## Computed density and bulk modulus, crystals that contain sulfur

The data set covers 18 crystals that contain sulfur. Their density and bulk modulus are computed values, from PET-MAD-S 1.6 calculations run in UPET 0.3.1.

```json
[
  {"crystal": "Hg8Te4Se3S", "structure": "C2/m", "density (g/cm³)": 9.591, "bulk modulus (GPa)": 56.6},
  {"crystal": "Hg5Te4S", "structure": "I4/mmm", "density (g/cm³)": 9.413, "bulk modulus (GPa)": 50.0},
  {"crystal": "Pb3Se2S", "structure": "P-3m1", "density (g/cm³)": 7.851, "bulk modulus (GPa)": 50.3},
  {"crystal": "Hg5SeS4", "structure": "I-4m2", "density (g/cm³)": 7.487, "bulk modulus (GPa)": 52.4},
  {"crystal": "In2CS", "structure": "R-3m", "density (g/cm³)": 6.760, "bulk modulus (GPa)": 104.5},
  {"crystal": "Zn2Hg2SeS3", "structure": "Pmm2", "density (g/cm³)": 6.265, "bulk modulus (GPa)": 61.5},
  {"crystal": "Zn3Cd3C2S2", "structure": "Cmm2", "density (g/cm³)": 5.883, "bulk modulus (GPa)": 74.1},
  {"crystal": "CdSn2PbS4", "structure": "P4/mmm", "density (g/cm³)": 5.875, "bulk modulus (GPa)": 58.3},
  {"crystal": "HfTiPt2S8", "structure": "C2/m", "density (g/cm³)": 5.840, "bulk modulus (GPa)": 43.0},
  {"crystal": "In4SeS3", "structure": "Pm-3m", "density (g/cm³)": 5.686, "bulk modulus (GPa)": 56.0},
  {"crystal": "Zn6Te4SeS", "structure": "C2", "density (g/cm³)": 5.419, "bulk modulus (GPa)": 52.2},
  {"crystal": "Be2Cd3Se4S", "structure": "I-4m2", "density (g/cm³)": 5.092, "bulk modulus (GPa)": 59.8},
  {"crystal": "Cu4BiP3S4", "structure": "Pm", "density (g/cm³)": 4.979, "bulk modulus (GPa)": 71.7},
  {"crystal": "YScAg2S4", "structure": "Cmm2", "density (g/cm³)": 4.814, "bulk modulus (GPa)": 70.5},
  {"crystal": "W2MoS6O3", "structure": "Cmmm", "density (g/cm³)": 4.359, "bulk modulus (GPa)": 104.0},
  {"crystal": "Li2CuTeS3I", "structure": "Cm", "density (g/cm³)": 3.745, "bulk modulus (GPa)": 29.4},
  {"crystal": "Mg5Se2S3", "structure": "R3m", "density (g/cm³)": 2.586, "bulk modulus (GPa)": 53.0},
  {"crystal": "Mg3SeS2", "structure": "I-4m2", "density (g/cm³)": 2.503, "bulk modulus (GPa)": 54.1}
]
```

The values of bulk modulus span from 29.4 GPa (Li2CuTeS3I) up to 104.5 GPa (In2CS). There is no discernible trend connecting density with bulk modulus in this set. Splitting the table, the 4 crystals that contain tellurium average 47.0 GPa in bulk modulus, and the remainder 65.2 GPa.

Whether each of these crystals can be made is not shown by the calculations, and some of them exist only on paper.